For 14 crystals that contain lanthanum, the volumes per atom were calculated with r2SCAN using the unnamed plane-wave code. The results are collected in the following table. The mean atomic mass is obtained from the composition and does not depend on the calculations.

```
crystal              volume per atom (Å³)  mean atomic mass (u)
La2ZnSiO6 (R-3)                      11.3                  46.7
LaSc3N4 (Cmmm)                       13.2                  41.2
KLaSn2O6 (Fm-3m)                     13.3                  51.1
LaO2 (I4/mmm)                        13.6                  57.0
KLaHf2O6 (P4/mmm)                    13.8                  63.1
CaLaAgTeO6 (F-43m)                   14.0                  51.0
La3NbO7 (Pnma)                       15.1                  56.5
Ba2LaNbO6 (C2/m)                     16.2                  60.2
LaNiBP (P4/nmm)                      16.6                  59.8
SrLaPd4Ge4 (P4/mmm)                  19.7                  94.3
LaAl3Pt (I4mm)                       20.4                  83.0
La2Ni2Sn (P4/mbm)                    22.5                 102.8
LaInRh (P-62m)                       23.2                 118.9
La4Pt4Bi3Sb (P-43m)                  27.5                 173.7
```

- Crystals with a larger volume per atom tend to have a higher mean atomic mass as well, although the relation is not strict.
- One departure from the trend concerns CaLaAgTeO6 and LaO2. With a volume per atom of 14.0 Å³, CaLaAgTeO6 lies above LaO2 at 13.6 Å³, but its mean atomic mass, 51.0 u, is lower than that of LaO2, 57.0 u.
- The comparison of La3NbO7 with KLaHf2O6 gives a further counterexample. Here La3NbO7 has the larger volume per atom (15.1 Å³ versus 13.8 Å³), and its mean atomic mass, at 56.5 u, is nevertheless lower than the value of 63.1 u for KLaHf2O6.
- Of the crystals in the table, La4Pt4Bi3Sb has the largest volume per atom at 27.5 Å³, and La2ZnSiO6 the smallest at 11.3 Å³.
- Dividing the table into the 7 crystals that contain oxygen and the remainder gives mean volumes per atom of 13.9 Å³ and 20.4 Å³, respectively.